The calculations used PBEsol in VASP and cover 8 crystals of space group Pmmm that contain bromine. For each, the table gives the lattice parameter c, volume per atom and maximum zone-centre phonon frequency without LO shift.

| crystal | c (Å) | volume per atom (Å³) | max. phonon at Γ, no LO shift (cm⁻¹) |
|---|---|---|---|
| RbMgHBr2 | 7.73 | 23.942 | 1266.19 |
| MgAgHBr2 | 7.46 | 19.494 | 1696.07 |
| NaMgHBr2 | 7.44 | 20.783 | 1515.86 |
| CsCdI2Br | 7.96 | 37.674 | 159.56 |
| CsCaI2Br | 8.24 | 40.886 | 226.63 |
| NaCdHBr2 | 7.77 | 22.055 | 1582.67 |
| KMgHBr2 | 7.59 | 22.772 | 1339.82 |
| CsPbIBrCl | 6.29 | 41.451 | 117.65 |

A larger volume per atom generally goes with a lower maximum zone-centre phonon frequency without LO shift, although not in every case. A departure from this pattern appears for CsCaI2Br and CsCdI2Br. The volume per atom is larger for CsCaI2Br (40.886 Å³) than for CsCdI2Br (37.674 Å³), yet the maximum zone-centre phonon frequency without LO shift is higher for CsCaI2Br (226.63 cm⁻¹) than for CsCdI2Br (159.56 cm⁻¹). A mean maximum zone-centre phonon frequency without LO shift of 167.95 cm⁻¹ is found for the 3 crystals that contain iodine, while the other crystals average 1480.12 cm⁻¹. The highest maximum zone-centre phonon frequency without LO shift in the table belongs to MgAgHBr2, at 1696.07 cm⁻¹, and the lowest maximum zone-centre phonon frequency without LO shift to CsPbIBrCl, at 117.65 cm⁻¹. Along NaMgHBr2 1515.86 cm⁻¹, KMgHBr2 1339.82 cm⁻¹, RbMgHBr2 1266.19 cm⁻¹, where only one element changes down a group, each step lowers the maximum zone-centre phonon frequency without LO shift. The calculations say nothing about whether each of these crystals can be made. Several exist only on paper.